## Crystals of space group P6/mmm, calculated Fermi velocity, density and lattice parameter c

Table lists 9 crystals of space group P6/mmm with Fermi velocity, density and lattice parameter c, calculated with WC in SIESTA.

```
crystal	mean Fermi velocity (×10⁵ m/s)	density (g/cm³)	c (Å)
MgB2	8.354	2.625	3.5171
Li2Zn	8.489	3.032	2.5429
ScB2	6.055	3.733	3.4702
ZrP2	7.044	5.224	3.3520
MgCu2	10.522	6.023	2.7195
ZrC2	8.463	6.675	3.2973
LaCu2	5.638	7.380	3.7974
WSi2	7.931	9.514	2.5647
LuB2	6.940	9.979	3.6403
```

Crystals with a larger lattice parameter c mostly have a lower Fermi velocity. MgB2 and ZrP2 go against the trend. Lattice parameter c: 3.5171 Å and 3.3520 Å. Fermi velocity: 8.354 ×10⁵ m/s and 7.044 ×10⁵ m/s, so the Fermi velocity of MgB2 is higher. Similar lattice parameter c, different Fermi velocity: MgB2 (3.5171 Å, 8.354 ×10⁵ m/s) and ScB2 (3.4702 Å, 6.055 ×10⁵ m/s).